The table lists distance to the site's neighbours, change in volume per atom and substitution energy for 12 titanium-doped crystals. All values were calculated with PBEsol in VASP.

```
crystal,crystal structure,defect,mean distance to neighbours (Å),change in volume (%),substitution energy (eV)
AlNi,CsCl type,"Ti-doped, cell of 32 atoms",2.6010,2.52,1.9
ZrO2,P2_1/c,"Ti-doped, cell of 24 atoms",2.0877,-1.87,1.6
Al3AsP2,P3m1,"Ti-doped, cell of 24 atoms",2.4177,0.68,0.9
Hf2CN,C2/m,"Ti-doped, cell of 32 atoms",2.2389,-0.93,0.5
ZrN,rock salt,"Ti-doped, cell of 32 atoms",2.2235,-1.15,0.4
TaNbCr4,F-43m,"Ti-doped, cell of 24 atoms",2.8603,-0.44,-0.1
YSc2N3,P-3m1,"Ti-doped, cell of 36 atoms",2.1793,-2.49,-0.3
VCoNiSi3,R3m,"Ti-doped, cell of 24 atoms",2.3595,0.99,-0.7
Sc2AlInN4,P2/m,"Ti-doped, cell of 32 atoms",2.1695,0.39,-1.0
AlGa2InO6,R3,"Ti-doped, cell of 40 atoms",2.0592,-0.77,-2.7
PbAs2O6,P-31m,"Ti-doped, cell of 27 atoms",1.9585,-1.68,-3.9
BiFeO3,R3c,"Ti-doped, cell of 30 atoms",1.9828,0.86,-4.8
```

Ti-doped AlNi has the highest substitution energy in the table, 1.9 eV. The lowest substitution energy belongs to Ti-doped BiFeO3, with -4.8 eV. Sorted by distance to the site's neighbours, the crystals show a mostly rising substitution energy. A crystal with a larger distance to the site's neighbours usually has a higher substitution energy.

Compare Ti-doped VCoNiSi3 and Ti-doped ZrO2. For Ti-doped VCoNiSi3, the distance to the site's neighbours is 2.3595 Å, for Ti-doped ZrO2 it is 2.0877 Å. So the distance to the site's neighbours of Ti-doped VCoNiSi3 is larger. But the substitution energy of Ti-doped VCoNiSi3, -0.7 eV, is lower than that of Ti-doped ZrO2, 1.6 eV. The distance to the site's neighbours is almost equal for Ti-doped ZrO2 (2.0877 Å) and Ti-doped AlGa2InO6 (2.0592 Å). The substitution energy is not: 1.6 eV for Ti-doped ZrO2, -2.7 eV for Ti-doped AlGa2InO6.

Conditions: neutral defects, with atoms exchanged with the pure elements.